The table lists the maximum atomic spin moment and density of states near the Fermi level of 6 iron-doped crystals. All values were calculated with LDA in VASP 6.6.1. Relaxation of the structures was done beforehand, with PBEsol.

| crystal | crystal structure | defect | max. spin moment of an atom (μB) | DOS within 0.4 eV of the Fermi level (states/eV per atom) |
|---|---|---|---|---|
| MnCo2Sn | Heusler | Fe-doped, cell of 32 atoms | 3.0 | 0.58 |
| MnAlCo2 | Heusler | Fe-doped, cell of 32 atoms | 2.5 | 0.79 |
| Zr2W2C3 | R3m | Fe-doped, cell of 28 atoms | 1.6 | 0.41 |
| Si2Ge3Sn | P3m1 | Fe-doped, cell of 24 atoms | 1.5 | 0.27 |
| Ru | fcc | Fe-doped, cell of 27 atoms | 1.2 | 1.06 |
| MoN | P6_3/mmc | Fe-doped, cell of 32 atoms | 0.0 | 0.53 |

The density of states near the Fermi level ranges from 0.27 states/eV per atom for Fe-doped Si2Ge3Sn to 1.06 states/eV per atom for Fe-doped Ru. No clear tendency links the maximum atomic spin moment to the density of states near the Fermi level in these data.